### Crystals that contain aluminium: mean nearest-neighbour distance, density and maximum zone-centre phonon frequency without LO shift

For 10 crystals that contain aluminium, the mean nearest-neighbour distance, density and maximum zone-centre phonon frequency without LO shift were obtained from GFN1-xTB calculations carried out with tblite 0.8.0, and the results are collected in the following table. The mean atomic mass is not a result of the calculations but follows directly from the chemical formula.

```
crystal	structure	mean atomic mass (u)	mean nearest-neighbour distance (Å)	density (g/cm³)	max. phonon at Γ, no LO shift (cm⁻¹)
Al2In4SbP5	Cm	66	2.48	4.4	377
AlB3As4	P-43m	45	2.13	4.9	616
Ga3AlAs4	I-42m	67	2.45	4.8	323
Al2GaP3	P3m1	36	2.41	2.8	390
Al3AsP2	P-3m1	36	2.55	3.5	281
AlIn2P3	P3m1	58	2.49	3.9	368
Al4AsP3	P-4m2	34	2.40	2.7	421
Al4GaInAs6	P3m1	62	2.42	4.5	368
AlGa5As5P	P3m1	65	2.46	4.6	332
AlGa2P3	Imm2	43	2.41	3.2	380
```

The maximum zone-centre phonon frequency without LO shift is highest for AlB3As4, with 616 cm⁻¹, and lowest for Al3AsP2, with 281 cm⁻¹. A larger mean nearest-neighbour distance is usually accompanied by a lower maximum zone-centre phonon frequency without LO shift in this table. An exception is AlIn2P3 compared with Ga3AlAs4. Its mean nearest-neighbour distance is larger: 2.49 Å versus 2.45 Å. Its maximum zone-centre phonon frequency without LO shift is higher: 368 cm⁻¹ versus 323 cm⁻¹.